The table below lists the density of states near the Fermi level, density and mean nearest-neighbour distance of 9 crystals of space group P-6m2 that contain magnesium, calculated with PBEsol in VASP. The column of mean atomic mass derives from the chemical formula rather than from the calculations.

| crystal | DOS within 0.2 eV of the Fermi level (states/eV per atom) | mean atomic mass (u) | density (g/cm³) | mean nearest-neighbour distance (Å) |
|---|---|---|---|---|
| MgZrInC | 0.327 | 60.6 | 5.581 | 2.4781 |
| MgHfInC | 0.289 | 82.4 | 7.767 | 2.4588 |
| LiMg2 | 0.442 | 18.5 | 1.436 | 3.0683 |
| LuMg6Hf | 0.627 | 62.4 | 4.645 | 3.1248 |
| MgHgSe2 | 0.103 | 95.7 | 6.017 | 2.6341 |
| MgTiInC | 0.313 | 49.8 | 5.175 | 2.3715 |
| MgNi4Si2Pb | 0.302 | 65.3 | 7.961 | 2.4118 |
| LuMg6Sc | 0.871 | 45.7 | 3.289 | 3.1568 |
| LiMg7 | 0.368 | 22.1 | 1.666 | 3.1132 |

At 0.871 states/eV per atom, the density of states near the Fermi level of LuMg6Sc is the highest in the table, while MgHgSe2 has the lowest, 0.103 states/eV per atom. There is a tendency for the density to be lower where the density of states near the Fermi level is higher. Compared with LiMg7, LuMg6Hf has the higher density of states near the Fermi level (0.627 states/eV per atom against 0.368 states/eV per atom), but its density, 4.645 g/cm³, is higher than the 1.666 g/cm³ of LiMg7. Replacing one element by the next heavier member of its group does not move the density of states near the Fermi level consistently one way: MgTiInC 0.313 states/eV per atom, MgZrInC 0.327 states/eV per atom, MgHfInC 0.289 states/eV per atom.